### Computed density of states near the Fermi level, formation energy and density: crystals that contain sulfur

We calculated the density of states near the Fermi level, formation energy and density for 14 crystals that contain sulfur and collected the results in the table below. The method was PBE+D3(BJ), and the program was VASP. The mean atomic mass in the table was not a result of the calculations. It followed directly from the chemical formula.

```
crystal     structure  DOS within 0.2 eV of the Fermi level (states/eV per atom)  formation energy (eV/atom)  mean atomic mass (u)  density (g/cm³)
ReWTe2S2         P3m1                                                      0.438                      -0.270                 114.9             9.47
HfWTeS3          P3m1                                                      0.390                      -0.831                  97.7             7.76
TaWS4            P2/m                                                      0.494                      -0.900                  82.2             7.68
Ta2WS6             Cm                                                      0.531                      -1.085                  82.0             7.51
NbWSe2S2           Pm                                                      0.404                      -0.869                  83.1             7.22
HgPbSeS         P-6m2                                                      0.191                      -0.154                 129.7             6.79
TiPb2Se2S4      P-3m1                                                      0.458                      -0.436                  83.2             6.14
RuS2        CdI2 type                                                      1.180                      -0.319                  55.1             5.67
InCuSeS          P3m1                                                      0.177                      -0.377                  72.3             5.25
ZrVSe2S2           Pm                                                      0.482                      -1.102                  60.7             5.00
ZnAg2SiS4       P-3m1                                                      0.401                      -0.261                  54.7             4.82
CuS2             Pnnm                                                      0.422                      -0.243                  42.6             4.43
GaCuS2          P-6m2                                                      0.348                      -0.324                  49.3             4.08
NaGaS2          P-6m2                                                      0.608                      -0.277                  39.2             2.73
```

The density was highest for ReWTe2S2 at 9.47 g/cm³ and lowest for NaGaS2 at 2.73 g/cm³. Next we compared the mean atomic mass with the density. Crystals with a higher mean atomic mass mostly had a higher density as well, though not in every case. The trend breaks for HgPbSeS and TaWS4. Although the mean atomic mass of HgPbSeS is higher (129.7 u, compared with 82.2 u for TaWS4), the density of HgPbSeS is lower (6.79 g/cm³, compared with 7.68 g/cm³). Although the atoms of HgPbSeS were heavier, it was the less dense of the two. The reason was that they took up more room: 31.7 Å³ per atom against 17.8 Å³ for TaWS4. Density is the mean atomic mass divided by the volume per atom, so the larger volume more than made up for the extra mass.